**Mean nearest-neighbour distance, band gap and electron affinity for a set of films that contain zinc**

We start with a table of 12 films that contain zinc. Its columns show the mean nearest-neighbour distance, band gap and electron affinity, each calculated with VASP at the r2SCAN level.

```
crystal           crystal structure    film  mean nearest-neighbour distance (Å)  band gap (eV)  electron affinity (eV)
Zn5SeS4(100)                   Imm2   3.8 Å                                 2.26           3.27                    3.01
Zn2BeSeS2(010)                 Imm2  11.1 Å                                 2.19           3.18                    2.86
CdZnS2(11-20)                  P3m1   5.9 Å                                 2.33           2.70                    3.63
ZnSnO3(0001)                    R-3  18.7 Å                                 2.01           2.39                    4.65
Zn2TeS(11-20)                   R3m   8.1 Å                                 2.37           2.33                    3.41
Zn2TeSe(11-20)                  R3m   8.3 Å                                 2.46           2.21                    3.47
MgZn3CdSe5(100)                Imm2   6.1 Å                                 2.46           2.12                    3.72
MgZn2O3(010)                   Imm2  14.5 Å                                 1.94           2.10                    4.20
ZnHgTeSe(11-20)                P3m1  10.8 Å                                 2.52           1.13                    4.42
ZnCdO2(11-20)                  P3m1   8.4 Å                                 1.99           1.06                    4.73
Zn2CdO3(110)                 I4/mmm   6.7 Å                                 2.12           0.85                    4.22
La2ZnNiO6(11-20)                R-3   8.2 Å                                 1.97           0.74                    5.57
```

The band gap ranges from 0.74 eV for La2ZnNiO6(11-20) up to 3.27 eV for Zn5SeS4(100). There is a tendency here: the larger the electron affinity, the smaller the band gap. It does not hold for every pair. Compare ZnSnO3(0001) with MgZn3CdSe5(100). Although ZnSnO3(0001) has the larger electron affinity of the two (4.65 eV and 3.72 eV), its band gap of 2.39 eV is larger than the 2.12 eV of MgZn3CdSe5(100). The same thing happens with CdZnS2(11-20) and Zn2TeS(11-20). Although CdZnS2(11-20) has a larger electron affinity than Zn2TeS(11-20) (3.63 eV versus 3.41 eV), its band gap is larger (2.70 eV versus 2.33 eV). If we pick out the 4 crystals that contain sulfur, their average band gap is 2.87 eV. For the others, it is 1.57 eV.